# Computed net spin moment per atom and formation energy for crystals that contain selenium

Calculations with PBE+D3(BJ), carried out in GPAW, provide the net spin moment per atom and formation energy of the 14 crystals that contain selenium listed in the table below. The mean atomic mass requires no calculation. It is obtained from the formula of each crystal.

| crystal | structure | mean atomic mass (u) | net moment per atom (μB) | formation energy (eV/atom) |
|---|---|---|---|---|
| Ta2Re2SeS7 | P3m1 | 86.48 | 0.016 | -0.7630 |
| Ti2VSe2S4 | P3m1 | 48.10 | 0.109 | -1.1597 |
| VSnSe2S2 | Pm | 65.29 | 0.129 | -0.5559 |
| VPtTe2Se2 | Pm | 109.86 | 0.173 | -0.3638 |
| VSnSe2S2 | P2/m | 65.29 | 0.141 | -0.5514 |
| Hf2VSnSe8 | P-3m1 | 96.53 | 0.094 | -0.8871 |
| NbReW2Se8 | P3m1 | 106.55 | 0.042 | -0.5203 |
| VPt2Te2Se4 | P-3m1 | 112.47 | 0.161 | -0.3903 |
| Re2TeSe2S | P-3m1 | 115.00 | 0.066 | -0.0960 |
| ReMo3Se3S5 | P3m1 | 72.61 | 0.037 | -0.7323 |
| TiPSe3 | R-3 | 63.15 | 0.192 | -0.5429 |
| VAsTe2Se2 | P2/m | 89.83 | 0.000 | -0.2386 |
| VSnSe3S | Cm | 73.10 | 0.103 | -0.5030 |
| ReTeSe | P-6m2 | 130.93 | 0.103 | 0.0649 |

The largest net spin moment per atom in the table belongs to TiPSe3, at 0.192 μB, while the smallest is that of VAsTe2Se2, at 0.000 μB. No clear connection between the mean atomic mass and the net spin moment per atom can be discerned in these data. Averaged over the 5 crystals that contain rhenium, the net spin moment per atom is 0.053 μB. For the others, the mean is 0.122 μB.